**Calculated values of change in volume per atom and distance to the site's neighbours for silver-doped crystals that contain oxygen**

The change in volume per atom and distance to the site's neighbours shown in the table for 10 silver-doped crystals that contain oxygen are not measured but computed, using PET-OMat-S as implemented in UPET.

\begin{tabular}{lrrrr}
\hline
crystal & crystal structure & defect & change in volume (\%) & mean distance to neighbours (Å) \\
\hline
SrTi2PbO6 & I4mm & Ag-doped, cell of 40 atoms & 1.29 & 2.673 \\
MgZn3Cd2O6 & P3m1 & Ag-doped, cell of 36 atoms & -0.41 & 2.254 \\
Mg2Zn3O5 & Imm2 & Ag-doped, cell of 30 atoms & 2.07 & 2.251 \\
LiTi2O4 & spinel & Ag-doped, cell of 28 atoms & 3.77 & 2.181 \\
ZnSiO3 & R-3 & Ag-doped, cell of 40 atoms & 2.43 & 2.172 \\
MnNiHO3 & Cmc2\_1 & Ag-doped, cell of 24 atoms & 1.91 & 2.156 \\
Li2CuO2 & Immm & Ag-doped, cell of 25 atoms & 3.04 & 2.138 \\
SrTiO3 & I4/mcm & Ag-doped, cell of 40 atoms & 1.65 & 2.095 \\
GeO2 & P4\_2/mnm & Ag-doped, cell of 24 atoms & 3.79 & 2.042 \\
SiO2 & P4\_2/mnm & Ag-doped, cell of 24 atoms & 6.39 & 2.001 \\
\hline
\end{tabular}

Of all the crystals in the table, Ag-doped SrTi2PbO6 has the largest distance to the site's neighbours, at 2.673 Å, whereas Ag-doped SiO2 has the smallest distance to the site's neighbours, at 2.001 Å. Crystals with a larger change in volume per atom tend to have a smaller distance to the site's neighbours, although this is a tendency rather than a strict rule. A counterexample is provided by Ag-doped LiTi2O4, whose change in volume per atom of 3.77 % is larger than the 1.65 % of Ag-doped SrTiO3, while its distance to the site's neighbours (2.181 Å) is nevertheless larger than the 2.095 Å of Ag-doped SrTiO3. Grouping the table in two, the 3 crystals that contain titanium reach a mean distance to the site's neighbours of 2.316 Å, and the other crystals one of 2.145 Å.